Computed density, formation energy and volume per atom of selected crystals that contain hafnium

The table below lists the density, formation energy and volume per atom of 9 crystals that contain hafnium, calculated with PBEsol in VASP 6.6.1. The mean atomic mass follows from the formula, so it is not a calculated result.

\begin{tabular}{lrrrr}
\hline
crystal & mean atomic mass (u) & density (g/cm³) & formation energy (eV/atom) & volume per atom (Å³) \\
\hline
ZrHfGe2O8 (P422) & 45 & 7.4 & -2.68 & 10.161 \\
HfTiSi (half-Heusler) & 85 & 7.0 & 0.46 & 20.057 \\
ZrHfGe2O6 (P4mm) & 51 & 6.2 & -2.38 & 13.627 \\
Hf3CN2 (P2/m) & 96 & 13.7 & -1.71 & 11.623 \\
HfGeN2O (I4mm) & 59 & 6.5 & -1.26 & 15.151 \\
HfTaN (Pmn2\_1) & 124 & 14.9 & -1.23 & 13.895 \\
YZr3HfAlN2 (P3m1) & 75 & 7.1 & -1.06 & 17.413 \\
ScHfGa4 (Pmmm) & 84 & 8.3 & -0.50 & 16.823 \\
HfSiGeSnO8 (Pmmm) & 44 & 6.8 & -2.32 & 10.624 \\
\hline
\end{tabular}

The formation energy ranges from −2.68 eV/atom for ZrHfGe2O8 to 0.46 eV/atom for HfTiSi. The formation energy and the volume per atom tend to rise together: a higher formation energy usually comes with a larger volume per atom. Not every pair follows the pattern. For Hf3CN2 and ZrHfGe2O6, the formation energies are −1.71 eV/atom and −2.38 eV/atom, so Hf3CN2 has the higher formation energy, yet the volumes per atom are 11.623 Å³ and 13.627 Å³, and the volume per atom of Hf3CN2 is the smaller one.